Calculated Young's modulus, minimum optical phonon frequency and formation energy of crystals of space group P-3m1

The table below lists the Young's modulus, minimum optical phonon frequency and formation energy of 12 crystals of space group P-3m1. All values were calculated with MACE-MPA-0+D3(BJ) in MACE.

```
crystal      Young's modulus (GPa)  min. optical phonon at Γ (cm⁻¹)  formation energy (eV/atom)
BaSr2Ti3O9                   279.6                             −119                      −3.361
YScAl2O6                     228.4                              123                      −3.457
LaYSc2O6                     163.2                               82                      −3.720
Al2CdSiO6                    135.5                               60                      −2.408
Sc2GaInO6                    121.1                               46                      −2.703
LaIn2AsO6                    111.5                             −277                      −1.946
BaHfAs2O8                     90.7                              −69                      −2.392
Zr2Hf3S10                     62.8                               12                      −1.675
ZrHf4Se10                     59.6                               13                      −1.373
Ga2TeSe                       48.0                               23                      −0.439
Mg2Ga2Te2S3                   45.9                               28                      −0.948
Cd3H4O5                       35.1                               15                      −1.206
```

In this table, a higher Young's modulus mostly goes along with a lower formation energy. This does not hold for BaSr2Ti3O9 and LaYSc2O6. Although BaSr2Ti3O9 has the higher Young's modulus of the two (279.6 GPa against 163.2 GPa), its formation energy is higher, at −3.361 eV/atom against −3.720 eV/atom. A further exception concerns Ga2TeSe and Cd3H4O5. Ga2TeSe has the higher Young's modulus of the two (48.0 GPa against 35.1 GPa), yet its formation energy of −0.439 eV/atom is higher than the −1.206 eV/atom of Cd3H4O5. Looking at the Young's modulus column, BaSr2Ti3O9 comes out on top with 279.6 GPa and Cd3H4O5 at the bottom with 35.1 GPa.

By convention, the phonon frequencies in this table are given as negative when they are imaginary. A structure with such a frequency is not stable in its present form.